**Data set: Fermi velocity and density of states near the Fermi level of crystals of two elements**

The table below gives calculated Fermi velocity and density of states near the Fermi level for 12 crystals of two elements, obtained with PBEsol as implemented in FLEUR. Mean atomic masses are included for reference and are derived from the formulae, not from the calculations.

| crystal | structure | mean Fermi velocity (×10⁵ m/s) | DOS within 0.2 eV of the Fermi level (states/eV per atom) | mean atomic mass (u) |
|---|---|---|---|---|
| TiOs | CsCl type | 7.534 | 0.2 | 119 |
| Pt2Si | I4/mmm | 10.547 | 0.2 | 139 |
| WGe2 | I4/mmm | 4.639 | 0.3 | 110 |
| Rh2P | antifluorite | 8.773 | 0.3 | 79 |
| TaSi | Cmmm | 8.337 | 0.4 | 105 |
| Al3In | I4/mmm | 14.093 | 0.5 | 49 |
| NbP | Cmcm | 4.213 | 0.5 | 62 |
| AlPt3 | Cu3Au type | 3.868 | 0.7 | 153 |
| Fe2Si | I4/mmm | 2.915 | 0.7 | 47 |
| CoSn | NiAs type | 3.196 | 1.0 | 89 |
| YZn | R-3m | 3.413 | 1.2 | 77 |
| ZrNb3 | Cmmm | 3.600 | 1.6 | 92 |

Sorting the table by Fermi velocity shows that the density of states near the Fermi level is mostly lower where the Fermi velocity is higher, though not in every case. One counter-example is Al3In, whose Fermi velocity of 14.093 ×10⁵ m/s is higher than the 7.534 ×10⁵ m/s of TiOs. Even so, its density of states near the Fermi level is higher, at 0.5 states/eV per atom compared with 0.2 states/eV per atom. Of the crystals listed, Fe2Si has the lowest Fermi velocity (2.915 ×10⁵ m/s) and Al3In the highest (14.093 ×10⁵ m/s).